**The work function and density of states near the Fermi level of selected films with (10-10) faces, as calculated**

For 13 films with (10-10) faces, we report the work function and density of states near the Fermi level as obtained from calculations with LDA, run in VASP. Structural relaxation was done in a separate, earlier step with PBEsol, and the values here were computed on the resulting structures.

| crystal | crystal structure | film | work function (eV) | DOS within 0.2 eV of the Fermi level (states/eV per atom) |
|---|---|---|---|---|
| La(10-10) | hcp | 12.7 Å | 3.219 | 1.9 |
| BaTl2(10-10) | P6_3/mmc | 9.1 Å | 4.163 | 1.1 |
| MnSe(10-10) | NiAs type | 13.1 Å | 5.003 | 0.9 |
| MnFeTe2(10-10) | P-3m1 | 14.1 Å | 4.841 | 0.8 |
| Ta3Mo9P4N8(10-10) | – | 7 Å, P at the surface | 5.203 | 0.7 |
| Pd3PtTe4(10-10) | – | 7 Å, Te at the surface | 4.895 | 0.5 |
| PtSn(10-10) | – | 7 Å, Sn at the surface | 4.533 | 0.5 |
| Zr2TiN3(10-10) | P-3m1 | 10.9 Å | 3.817 | 0.4 |
| Zr2HfN3(10-10) | P-3m1 | 11.1 Å | 4.013 | 0.4 |
| Zr2TaN3(10-10) | – | 8 Å, Ta at the surface | 4.037 | 0.4 |
| Cu(10-10) | hcp | 10.9 Å | 5.027 | 0.4 |
| Zr3CN2(10-10) | P-3m1 | 11.3 Å | 3.765 | 0.3 |
| HfTiN2(10-10) | P-3m1 | 5.3 Å | 4.236 | 0.3 |

Of all entries, Ta3Mo9P4N8(10-10) has the largest work function, at 5.203 eV, while La(10-10) has the smallest work function, at 3.219 eV. In this table, the density of states near the Fermi level and the work function show no clear relation to each other.